# Crystals that contain tin: minimum direct gaps

The table below lists the minimum direct gaps of 11 crystals that contain tin, calculated with optB88-vdW in VASP. Before these calculations were made, the crystal structures had been relaxed with a different method, rVV10. Unlike the other columns, the mean atomic mass is not calculated but simply read off from the formula.

```
crystal	structure	minimum direct gap (eV)	mean atomic mass (u)
CdSn5O6	Pm	1.423	67
CdSnO2	P4/nmm	1.409	66
Si4Sn4Te9S3	P1	1.024	92
Sn4Se3S	Pm	0.971	93
PtSn2Se3S3	Cm	0.956	85
Sn4TeSeS2	Pm	0.822	93
GeSnTeSe	R3m	0.539	99
Ge4Sn4Te9S3	P1	0.437	100
GeSnTe2	Pmn2_1	0.391	112
SnPbTeSe	R3m	0.311	133
SnBiSbTe4	R3m	0.278	137
```

In most cases, a crystal with a higher mean atomic mass has a smaller minimum direct gap, though this should be read as a tendency rather than a strict rule. Looking closely, CdSn5O6 and CdSnO2 do not fit the pattern. The mean atomic mass is 67 u for CdSn5O6 and 66 u for CdSnO2, while the minimum direct gap is 1.423 eV for CdSn5O6 and 1.409 eV for CdSnO2, so the minimum direct gap of CdSn5O6 is larger. Averaging over the 7 crystals that contain tellurium, we obtain a minimum direct gap of 0.543 eV, whereas the rest of the table gives 1.190 eV. The minimum direct gap ranges from 0.278 eV for SnBiSbTe4 up to 1.423 eV for CdSn5O6.